For 10 point defects in crystals that contain magnesium I ran PBEsol calculations in VASP to get the change in volume per atom and density of states near the Fermi level. The values are in the table.

```
crystal      crystal structure                                                               defect  change in volume (%)  DOS within 0.4 eV of the Fermi level (states/eV per atom)
MgSnSb2                    R3m                                            B-doped, cell of 28 atoms                -4.450                                                       0.31
CaMg3                    Fm-3m                                           Au-doped, cell of 32 atoms                -2.363                                                       0.53
MgScB4                    Pmmm                                           Cu-doped, cell of 24 atoms                -1.562                                                       0.21
MgPd5P                  P4/mmm                                           Cu-doped, cell of 28 atoms                -0.888                                                       0.40
Mg3Zr2Ti2Cd               I4mm                                                               10% Ta                -0.791                                                       0.73
Sr4LiMg                   I422                                           In-doped, cell of 24 atoms                -0.672                                                       1.13
Mg14SiSb                 P-6m2                                                             2.38% Li                -0.465                                                       0.38
MgCu2                     R-3m  Cd-doped, −1.5% biaxial strain in the (111) plane, cell of 24 atoms                 0.110                                                       0.37
MgGaAu                   P-62m                                                             11.1% In                 1.832                                                       0.30
MgCuPI                    Pmm2                                                               25% Te                 4.211                                                       0.35
```

The density of states near the Fermi level does not follow the change in volume per atom in any obvious way here. The change in volume per atom of MgCuPI with 25% Te, 4.211 %, is the largest change in volume per atom here, while that of B-doped MgSnSb2, -4.450 %, is the smallest change in volume per atom.